**Table of crystals of four elements with band gaps**

This table holds band gaps of 8 crystals of four elements. None of it is measured. I calculated everything with G0W0@PBE in VASP 6.6.1. The structures were relaxed beforehand with PBEsol. Unlike the other columns, the mean atomic mass needs no calculation. The formula gives it.

```
crystal           mean atomic mass (u)  band gap (eV)
KNaH2O2 (Pm)                     16.02            5.7
ZrHfTi2O8 (Cm)                   41.12            4.4
Y2TaNbO8 (P1)                    48.30            4.2
SrTi2PbO6 (P4mm)                 48.65            3.3
YScIn2N4 (P2/m)                  52.44            2.6
ZnAl2SnN4 (Pm)                   36.76            1.8
SrCaPI (Pmm2)                    71.39            1.8
AlGaIn2P4 (P3m1)                 56.28            1.6
```

Of all entries, KNaH2O2 has the largest band gap (5.7 eV) and AlGaIn2P4 the smallest (1.6 eV). A larger band gap tends to go with a lower mean atomic mass, though not in every case. One exception: SrTi2PbO6 has a larger band gap than ZnAl2SnN4, 3.3 eV against 1.8 eV, but its mean atomic mass is higher, 48.65 u against 36.76 u. 4 crystals contain oxygen. Their band gap averages 4.4 eV, against 2.0 eV for the remaining ones.